Calculated band gap and mean nearest-neighbour distance for crystals that contain potassium

For 14 crystals that contain potassium, band gap and mean nearest-neighbour distance were calculated with revPBE in SIESTA 5.4.2 and are given in the table. It remains open from these calculations whether all the crystals can be made. Several are only hypothetical.

```
crystal	structure	band gap (eV)	mean nearest-neighbour distance (Å)
KInTeS	Pmm2	0.0	2.7857
K3P	P6_3/mmc	0.3	3.3563
K3Sb	P6_3/mmc	0.5	3.6053
K4ZnP2	R-3m	1.1	2.8792
KScTeS	Pmm2	1.2	2.7365
KNbO3	cubic perovskite	1.4	2.1948
KBiS2	R-3m	1.4	2.9994
K2TaNbO6	P4/mmm	1.7	2.1906
KNaTaNbO6	Pmmm	1.7	2.1762
KLaTe2	R-3m	1.7	3.3738
KNbO3	Amm2	2.2	2.0817
KNbO3	R3m	2.5	2.0787
KLiTa2O6	R3	2.7	2.0285
KCO2	Pbam	2.8	1.6878
```

In most pairs of crystals, the one with the larger band gap had the smaller mean nearest-neighbour distance. KLaTe2 and KInTeS did not fit the tendency. KLaTe2 had the larger band gap, 1.7 eV against 0.0 eV, and still the larger mean nearest-neighbour distance, 3.3738 Å against 2.7857 Å.